# Minimum direct gap, ionisation energy and electron affinity of films that contain germanium

For 6 films that contain germanium, the minimum direct gap, ionisation energy and electron affinity were computed at the r2SCAN+D3(BJ)-ATM level with the unnamed code. The table gives the results.

| crystal | crystal structure | film | minimum direct gap (eV) | ionisation energy (eV) | electron affinity (eV) |
|---|---|---|---|---|---|
| SiGeO4(010) | P2_1/c | 8.7 Å | 3.85 | 8.87 | 5.0 |
| Si2GeSnC2(11-20) | P3m1 | 5.3 Å | 0.23 | 4.68 | 4.5 |
| CdGeAs2(110) | I-42d | 8.4 Å | 1.04 | 5.21 | 4.4 |
| Al2SiGeO7(010) | Cm | 7.8 Å | 3.74 | 7.69 | 4.0 |
| SiGe4Sn(11-20) | P3m1 | 8.3 Å, H-capped | 1.43 | 4.60 | 3.3 |
| Ca2Ge3O8(110) | C2/m | 10.3 Å | 3.80 | 6.85 | 3.1 |

The minimum direct gap and the ionisation energy tend to move together. Where the minimum direct gap is larger, the ionisation energy is mostly higher too. Compare SiGe4Sn(11-20) and Si2GeSnC2(11-20): the minimum direct gap is 1.43 eV for SiGe4Sn(11-20) and 0.23 eV for Si2GeSnC2(11-20), while the ionisation energy is 4.60 eV and 4.68 eV. Against the tendency, the ionisation energy of SiGe4Sn(11-20) is lower.